# Computed ionisation energy, minimum direct gap and electron affinity for a set of single layers

This table contains 16 single layers. For each, the ionisation energy, minimum direct gap and electron affinity were calculated with r2SCAN+rVV10 in VASP 6.6.1. Structural relaxation was done in advance, with PBE.

\begin{tabular}{lrrr}
\hline
crystal & ionisation energy (eV) & minimum direct gap (eV) & electron affinity (eV) \\
\hline
V2Sn3O8 & 5.9 & 2.37 & 3.54 \\
ZrSn3S8 & 7.0 & 1.52 & 5.91 \\
ZrPb3S8 & 6.9 & 0.67 & 6.70 \\
LiAlBr4 & 7.2 & 3.86 & 3.41 \\
WMoS4 & 6.1 & 1.83 & 4.22 \\
WMoO4 & 6.8 & 1.90 & 5.63 \\
AgPb4ClO4 & 5.9 & 3.23 & 2.74 \\
MoS3 & 6.8 & 1.53 & 5.46 \\
MgPbO2 & 4.7 & 2.91 & 1.94 \\
ZrHfTiSe6 & 5.7 & 0.84 & 5.32 \\
LiAlCl4 & 8.0 & 5.40 & 2.67 \\
WMoSe4 & 5.5 & 1.57 & 3.89 \\
ZrHfSnSe6 & 6.2 & 0.86 & 5.77 \\
ZnHgCl4 & 7.8 & 2.87 & 4.94 \\
GeSn3O4 & 5.7 & 3.13 & 2.61 \\
LiAlI4 & 6.3 & 2.35 & 4.24 \\
\hline
\end{tabular}

In the table, the minimum direct gap of LiAlCl4 (5.40 eV) is the largest, and that of ZrPb3S8 (0.67 eV) the smallest. Across the table, the electron affinity mostly decreases as the minimum direct gap increases. LiAlBr4 and MgPbO2 depart from this tendency. The minimum direct gap of LiAlBr4 is larger (3.86 eV against 2.91 eV), but its electron affinity is larger (3.41 eV against 1.94 eV). For MgPbO2 and ZnHgCl4, the minimum direct gap nearly coincides (2.91 eV, 2.87 eV), while the electron affinity separates them (1.94 eV, 4.94 eV). Averaged over the 3 crystals that contain lithium, the minimum direct gap is 3.87 eV. For the remaining crystals it is 1.94 eV.